## Crystals of space group P1 that contain tellurium: Poisson's ratio, shear modulus and lattice parameter b

Using UPET at the PET-OMAD-S level, the Poisson's ratio, shear modulus and lattice parameter b were obtained for 7 crystals of space group P1 that contain tellurium. They are listed below.

| crystal | Poisson's ratio | shear modulus (GPa) | b (Å) |
|---|---|---|---|
| LiZnPTe3Se | 0.294 | 9.43 | 6.5143 |
| Te5Se | 0.305 | 12.06 | 7.0355 |
| ZnCdHg10Te12 | 0.316 | 13.19 | 8.9382 |
| GePbBi2Te5 | 0.273 | 15.74 | 7.6059 |
| AlAgSiTeSe3 | 0.269 | 19.53 | 5.8406 |
| Zn4Cd6Te3SeS6 | 0.336 | 20.78 | 8.2775 |
| Te2Se7 | 0.201 | 22.35 | 6.6788 |

The extremes of lattice parameter b are ZnCdHg10Te12 with 8.9382 Å and AlAgSiTeSe3 with 5.8406 Å. On the whole, the Poisson's ratio is higher where the lattice parameter b is larger. ZnCdHg10Te12 and Zn4Cd6Te3SeS6 go against this: ZnCdHg10Te12 has the larger lattice parameter b (8.9382 Å against 8.2775 Å), yet its Poisson's ratio is lower (0.316 against 0.336). The 3 crystals that contain zinc have a mean lattice parameter b of 7.9100 Å. The others average 6.7902 Å.